# Crystals of two elements: volume per atom and isotopically pure lattice thermal conductivity at 300 K

This table holds calculated volume per atom and isotopically pure lattice thermal conductivity at 300 K of 14 crystals of two elements. Method: PET-MAD-S 1.6+D3(BJ), program: UPET.

```
crystal	structure	volume per atom (Å³)	lattice thermal conductivity at 300 K, single isotopes (W/(m K))
MgTe	zinc blende	33.075	15.9
CdSe	zinc blende	28.371	9.0
InAs	zinc blende	27.989	25.3
SiSn	wurtzite	27.032	66.8
MgTe	rock salt	25.735	6.9
InP	wurtzite	25.354	66.4
BTe	P-3m1	20.422	77.5
SrO	rock salt	17.012	15.1
BS	P-3m1	13.477	154.6
CaF2	fluorite	13.356	9.6
BP	wurtzite	11.574	481.6
PdO2	CdI2 type	11.125	161.6
NiO2	CdI2 type	9.944	276.1
SiO2	rutile	7.729	80.6
```

Where the isotopically pure lattice thermal conductivity at 300 K is higher, the volume per atom is usually smaller. The trend fails for SiSn against CaF2. Isotopically pure lattice thermal conductivity at 300 K: 66.8 W/(m K) and 9.6 W/(m K). Volume per atom: 27.032 Å³ and 13.356 Å³. So SiSn has the higher isotopically pure lattice thermal conductivity at 300 K, yet its volume per atom is larger.